Calculated net spin moment per atom and degree of spin polarisation near the Fermi level of crystals of space group Cmmm

I run WC calculations in FLEUR MaX-R8.1 for 10 crystals of space group Cmmm, and the table shows the resulting net spin moment per atom and degree of spin polarisation near the Fermi level. The geometries are those relaxed with PBE, a separate step with another method. The mean atomic mass is taken from the formula, not from the calculations.

```
crystal   net moment per atom (μB)  degree of spin polarisation (%)  mean atomic mass (u)
GdGa2Cu                        1.8                              9.0                    90
CoAg                           0.9                             74.0                    83
VMoSe4                         0.1                             11.2                    77
Fe4Co3Pt                       2.1                             69.0                    74
Co3Pd                          1.4                             76.7                    71
Co3Ru                          1.1                             25.1                    69
Fe4Co3Pd                       2.1                             70.0                    63
Fe4Co3Ni                       2.1                             69.8                    57
NiCuF4                         0.5                             94.6                    33
TiVO4                          0.2                             99.0                    27
```

GdGa2Cu has the lowest degree of spin polarisation near the Fermi level, 9.0 %, and TiVO4 the highest, 99.0 %. I see a tendency for the mean atomic mass to be lower in crystals whose degree of spin polarisation near the Fermi level is higher. Against this tendency, CoAg has a higher degree of spin polarisation near the Fermi level than Co3Ru (74.0 % against 25.1 %) and yet a higher mean atomic mass (83 u against 69 u).